# Band gap, electron affinity and ionisation energy of films with (010) faces that contain selenium

The table below gives the band gap, electron affinity and ionisation energy of 8 films with (010) faces that contain selenium. All values were obtained from HSE06@PBE calculations carried out in GPAW 26.7.0. All calculations were carried out on structures relaxed beforehand with PBEsol.

```
crystal           crystal structure                     film  band gap (eV)  electron affinity (eV)  ionisation energy (eV)
ZrHfSeO3(010)                     –  10 Å, Se at the surface          3.092                     3.9                    6.97
Cd3Se2S(010)                   Imm2                   12.7 Å          2.053                     4.3                    6.35
Pb3Se2C3O7(010)                   –   8 Å, Se at the surface          2.704                     3.0                    5.67
CsInSe3(010)                 P2_1/c                   11.8 Å          2.561                     2.7                    5.30
BiSb3Te4Se2(010)                 Cm                    4.2 Å          1.919                     3.3                    5.20
Pb3TeSe2(010)                P2_1/m                    4.4 Å          1.871                     3.2                    5.11
Ge4TeSeS2(010)                   Cm                    9.9 Å          1.112                     3.9                    4.98
Ge2SnTe2Se(010)                  Cm                    6.3 Å          0.741                     4.0                    4.79
```

A higher ionisation energy is, on the whole, accompanied by a larger band gap. Cd3Se2S(010) and Pb3Se2C3O7(010) depart from this pattern: with 6.35 eV against 5.67 eV, Cd3Se2S(010) has the higher ionisation energy, yet its band gap of 2.053 eV is smaller than the 2.704 eV found for Pb3Se2C3O7(010). Values of the band gap range from 0.741 eV for Ge2SnTe2Se(010) to 3.092 eV for ZrHfSeO3(010).